The table below gives calculated density, volume per atom and formation energy for 13 crystals of three elements, obtained with LDA as implemented in SIESTA. Mean atomic mass depends only on the formula, so it is listed as given rather than computed.

```
crystal      structure  density (g/cm³)  volume per atom (Å³)  mean atomic mass (u)  formation energy (eV/atom)
SrZn2As2         P-3m1             5.76                21.227                  73.6                      -0.653
Co3RuSi8          Pmmm             5.39                12.903                  41.9                      -0.511
Zr3HfN4          Pm-3m             9.12                11.560                  63.5                      -2.411
IrRu3Se8           R-3             8.91                17.510                  93.9                      -0.413
Ge5Se3S2          R-3m             5.36                20.586                  66.4                      -0.365
Zn5TeSe4         I-4m2             5.68                22.533                  77.0                      -0.489
SrHfSb6         P4/mmm             7.96                25.978                 124.6                      -0.259
MnReS4             P-1             6.29                16.260                  61.6                      -0.820
Zn2Cd3S5        I4/mmm             5.86                17.802                  62.8                      -0.643
FeCoB2          Pmc2_1             7.58                 7.473                  34.1                      -0.516
VFeSb     half-Heusler             8.21                15.404                  76.2                      -0.217
Ga4Se3S           P3m1             4.97                22.863                  68.5                      -0.629
CoNi3Si8        P4/mmm             5.05                12.586                  38.3                      -0.520
```

SrHfSb6 has the largest volume per atom of all entries, at 25.978 Å³. At the other end is FeCoB2, with 7.473 Å³. There is a broad tendency for a higher mean atomic mass to go with a larger volume per atom. IrRu3Se8 and Ga4Se3S go against this tendency. The mean atomic mass of IrRu3Se8 is higher (93.9 u compared with 68.5 u), but its volume per atom, at 17.510 Å³, is smaller than the 22.863 Å³ of Ga4Se3S. The mean volume per atom is 10.987 Å³ for the 3 crystals that contain cobalt and 19.172 Å³ for those that do not.